### Values of minimum direct gap, electron affinity and ionisation energy for films that contain mercury

Each row of the table is one of 11 films that contain mercury. The columns hold minimum direct gap, electron affinity and ionisation energy, and these were computed in VASP 6.6.1 with HSE06. Before these calculations, each structure had been relaxed with r2SCAN.

| crystal | crystal structure | film | minimum direct gap (eV) | electron affinity (eV) | ionisation energy (eV) |
|---|---|---|---|---|---|
| HgTe(110) | zinc blende | 11.5 Å | 1.0 | 4.324 | 5.3 |
| ZnHg2Te3(010) | Imm2 | 13.8 Å | 1.3 | 4.116 | 5.4 |
| ZnHg4Te5(11-20) | R3m | 9.1 Å | 1.5 | 3.995 | 5.4 |
| Hg5TeSe4(100) | I-4m2 | 6.6 Å | 1.3 | 4.347 | 5.6 |
| HgCdTe2(11-20) | P3m1 | 4.6 Å | 2.6 | 3.257 | 5.9 |
| Zn2CdHg3Te6(010) | Cm | 6.7 Å | 2.3 | 3.574 | 5.9 |
| MgHg2Te2S(11-20) | P3m1 | 4.5 Å | 2.5 | 3.501 | 6.0 |
| CdHgTeS(11-20) | P3m1 | 4.4 Å | 2.7 | 3.477 | 6.1 |
| CdHg4S5(100) | Imm2 | 6.2 Å | 1.9 | 4.299 | 6.2 |
| ZnHgSeS(11-20) | R3m | 8.1 Å | 2.1 | 4.133 | 6.2 |
| ZnHgSe2(11-20) | P3m1 | 4.1 Å | 2.9 | 3.532 | 6.4 |

Of all the crystals here, Hg5TeSe4(100) has the largest electron affinity, with 4.347 eV. The smallest electron affinity is found for HgCdTe2(11-20), with 3.257 eV. Most crystals with a larger electron affinity have a smaller minimum direct gap. This is a tendency, not a strict rule. Not every pair fits. Compare CdHg4S5(100) (electron affinity 4.299 eV, minimum direct gap 1.9 eV) with ZnHg2Te3(010) (electron affinity 4.116 eV, minimum direct gap 1.3 eV). The electron affinity is larger for CdHg4S5(100), and yet the minimum direct gap is larger. Although HgTe(110) and CdHg4S5(100) agree closely in electron affinity (4.324 eV against 4.299 eV), they differ clearly in minimum direct gap. The values are 1.0 eV and 1.9 eV.